All values in the table come from PBEsol calculations in GPAW, and they cover the maximum gap near the Fermi level and defect formation energy of 8 point defects in crystals that contain tellurium.

```
crystal      crystal structure                                                                 defect  max. gap near the Fermi level (eV)  defect formation energy (eV)
MgTe                      Imm2  Te vacancy, +0.5% biaxial strain in the (110) plane, cell of 31 atoms                                1.82                           1.8
Li3NbTe2S2                Cmm2                                     S-on-Te antisite, cell of 32 atoms                                1.19                          -1.2
Zn2Cd2TeSe3               P3m1                            Cd vacancy (next to 4 Se), cell of 31 atoms                                0.80                           2.9
Ga3Te2Se                     –                      Ga vacancy (site 6 of 6), sheet, cell of 35 atoms                                0.62                           2.7
BiSb3Te6                     –               Sb-on-Te antisite (site 2 of 6), sheet, cell of 20 atoms                                0.61                           0.9
Ge2TeSe                     Cm                      Se-on-Te antisite (site 1 of 3), cell of 36 atoms                                0.25                          -0.3
ScBiSb2Te6                   –                      Te vacancy (site 2 of 6), sheet, cell of 19 atoms                                0.24                           1.4
WTe2                         –                              Te-on-W antisite, sheet, cell of 36 atoms                                0.22                           3.5
```

The Te-on-W antisite in WTe2 has the highest defect formation energy in the table, at 3.5 eV, and the S-on-Te antisite in Li3NbTe2S2 the lowest, at -1.2 eV. I can't see any clear relation between the defect formation energy and the maximum gap near the Fermi level in this table.

For the defects, I assumed neutral charge, with energies given for exchange of atoms with the pure elements.